For 11 films that contain tantalum, the table gives the surface energy, electron affinity and band gap as we calculate them with r2SCAN, using the unnamed plane-wave code.

<table>
<tr><th>crystal</th><th>crystal structure</th><th>film</th><th>surface energy (J/m²)</th><th>electron affinity (eV)</th><th>band gap (eV)</th></tr>
<tr><td>MgTaNbO6(100)</td><td>P-42_1m</td><td>9.5 Å</td><td>1.15</td><td>5.00</td><td>3.3</td></tr>
<tr><td>LaTaSi2O8(100)</td><td>I-4m2</td><td>3.4 Å</td><td>0.95</td><td>4.72</td><td>2.2</td></tr>
<tr><td>Ta2O5(100)</td><td>Cmmm</td><td>9.7 Å</td><td>0.88</td><td>3.62</td><td>2.8</td></tr>
<tr><td>YTaO4(100)</td><td>P2_1</td><td>10.2 Å</td><td>1.27</td><td>3.52</td><td>3.5</td></tr>
<tr><td>LaTaSiGeO8(100)</td><td>I-4m2</td><td>3.5 Å</td><td>0.97</td><td>4.59</td><td>2.4</td></tr>
<tr><td>Li2TaSbO6(11-20)</td><td>R-3</td><td>5.2 Å</td><td>1.18</td><td>3.59</td><td>3.3</td></tr>
<tr><td>LaTaO4(110)</td><td>Cmc2_1</td><td>11.4 Å</td><td>0.98</td><td>1.43</td><td>4.5</td></tr>
<tr><td>ScZrTaO6(100)</td><td>P4_2nm</td><td>4.8 Å</td><td>1.23</td><td>3.58</td><td>4.4</td></tr>
<tr><td>TaAgS3(110)</td><td>Cmcm</td><td>9.7 Å</td><td>0.85</td><td>5.11</td><td>0.5</td></tr>
<tr><td>ScTaO4(110)</td><td>P2/c</td><td>11.0 Å</td><td>1.61</td><td>2.93</td><td>3.8</td></tr>
<tr><td>NaTaO3(11-20)</td><td>R3c</td><td>8.2 Å</td><td>1.40</td><td>3.43</td><td>3.4</td></tr>
</table>

We see band gap and electron affinity move in opposite directions in most rows: a crystal with a larger band gap usually has a smaller electron affinity. The tendency does not hold for MgTaNbO6(100) and LaTaSiGeO8(100). Although MgTaNbO6(100) has the larger band gap of the two, 3.3 eV against 2.4 eV, its electron affinity of 5.00 eV is larger than the 4.59 eV of LaTaSiGeO8(100).